A comparison of density of states near the Fermi level and surface energy among films with (11-20) faces

The following table summarises calculated density of states near the Fermi level and surface energy for 16 films with (11-20) faces, obtained with PBEsol in FLEUR MaX-R8.1.

```
crystal	crystal structure	film	DOS within 0.2 eV of the Fermi level (states/eV per atom)	surface energy (J/m²)
Ti2C(11-20)	R-3m	4.6 Å	1.20	3.16
AlNi(11-20)	R-3m	8.1 Å	0.60	1.94
Al2Co(11-20)	CdI2 type	6.9 Å	0.81	1.78
CaSi2(11-20)	CdI2 type	15.5 Å	0.26	0.86
AgAu(11-20)	R-3m	8.6 Å	0.35	1.23
PtRh(11-20)	R-3m	9.5 Å	1.79	2.54
IrRu(11-20)	WC type	8.1 Å	1.52	3.77
Ag2F(11-20)	CdI2 type	4.4 Å	0.23	0.85
AlAg(11-20)	WC type	10.2 Å	0.28	1.07
MoP(11-20)	WC type	9.6 Å	0.89	2.74
Ti(11-20)	P6/mmm	9.0 Å	1.52	2.23
TiAl(11-20)	WC type	8.5 Å	0.90	1.69
SrSi2(11-20)	R-3m	9.7 Å	0.50	0.97
S(11-20)	Pm-3m	12.5 Å	0.47	0.33
Bi(11-20)	R-3m	13.6 Å	0.31	0.49
MnBi(11-20)	NiAs type	8.4 Å	0.57	0.91
```

In these crystals, a higher surface energy generally goes along with a higher density of states near the Fermi level. A counterexample is provided by CaSi2(11-20), whose surface energy of 0.86 J/m² is higher than the 0.33 J/m² of S(11-20), while its density of states near the Fermi level of 0.26 states/eV per atom is lower than that of S(11-20), which is 0.47 states/eV per atom.